Calculated values of lattice parameter b, band gap, volume per atom and lattice parameter c are given for 9 crystals of space group Amm2 that contain phosphorus. All calculations were carried out in GPAW at the WC level.

| crystal | b (Å) | band gap (eV) | volume per atom (Å³) | c (Å) |
|---|---|---|---|---|
| In4SbP3 | 8.545 | 0.00 | 27.480 | 12.079 |
| In4AsP3 | 8.376 | 0.26 | 25.949 | 11.833 |
| Ga2In2AsP3 | 8.074 | 0.52 | 23.491 | 11.498 |
| AlGaIn2AsP3 | 8.072 | 0.70 | 23.431 | 11.465 |
| Al4SbP3 | 7.986 | 0.32 | 22.445 | 11.278 |
| Ga4As3P | 7.973 | 0.59 | 22.380 | 11.267 |
| Al4As3P | 7.962 | 1.18 | 22.295 | 11.254 |
| Al2GaInP4 | 7.897 | 1.30 | 21.637 | 11.120 |
| Al4AsP3 | 7.814 | 1.20 | 21.077 | 11.042 |

In general, the lattice parameter c is smaller where the band gap is larger. This does not hold for Ga2In2AsP3 compared with Al4SbP3. With a larger band gap, 0.52 eV versus 0.32 eV, Ga2In2AsP3 nonetheless has a larger lattice parameter c, 11.498 Å versus 11.278 Å.